**Calculated mean nearest-neighbour distance and surface energy of films with (11-20) faces**

The following data cover 9 films with (11-20) faces. Their mean nearest-neighbour distance and surface energy were calculated with PBEsol, using VASP 6.6.1.

| crystal | crystal structure | film | mean nearest-neighbour distance (Å) | surface energy (J/m²) |
|---|---|---|---|---|
| CoPd(11-20) | R-3m | 6.6 Å | 2.47 | 2.1 |
| NiAs(11-20) | NiAs type | 3.6 Å | 2.30 | 0.8 |
| FePt(11-20) | R-3m | 8.1 Å | 2.56 | 2.3 |
| AlIn2SbP2(11-20) | P-3m1 | 3.8 Å | 2.49 | 0.5 |
| PdSb(11-20) | NiAs type | 6.1 Å | 2.65 | 1.0 |
| CoCu(11-20) | WC type | 12.3 Å | 2.39 | 2.3 |
| Zn3CdHgS5(11-20) | R3m | 5.9 Å | 2.33 | 0.4 |
| CdSnAs2(11-20) | R-3m | 6.0 Å | 2.68 | 0.7 |
| InAgSe2(11-20) | P3m1 | 8.6 Å | 2.55 | 0.2 |

The mean nearest-neighbour distance ranges from 2.30 Å for NiAs(11-20) to 2.68 Å for CdSnAs2(11-20). Within this set of crystals, the mean nearest-neighbour distance cannot be read off from the surface energy.